**Data brief on crystals of space group C2/m that contain silicon: formation energy, maximum zone-centre phonon frequency without LO shift, density and band gap**

The table holds calculated formation energy, maximum zone-centre phonon frequency without LO shift, density and band gap for 8 crystals of space group C2/m that contain silicon. All runs used r2SCAN in the unnamed code.

```
crystal     formation energy (eV/atom)  max. phonon at Γ, no LO shift (cm⁻¹)  density (g/cm³)  band gap (eV)
SiGePb                          0.2229                                411.15              6.3          0.000
Y2Si2S7                        -1.3869                                534.16              2.8          1.847
W2MoSi6                        -0.3664                                454.29              8.7          0.000
Y2Si2O7                        -3.5129                               1082.21              4.0          5.455
Ti2SiGe                        -0.5086                                372.46              5.4          0.000
Al2Ga2SiO8                     -2.7002                                930.75              4.4          4.438
Mg2SiGeO6                      -2.5074                                792.45              4.7          4.573
TiSi3O8                        -2.9256                                911.60              4.3          2.209
```

On the whole, a higher formation energy mostly comes with a lower maximum zone-centre phonon frequency without LO shift here. SiGePb and Ti2SiGe do not fit the tendency. With 0.2229 eV/atom against -0.5086 eV/atom, SiGePb has the higher formation energy, while its maximum zone-centre phonon frequency without LO shift of 411.15 cm⁻¹ is higher than the 372.46 cm⁻¹ of Ti2SiGe.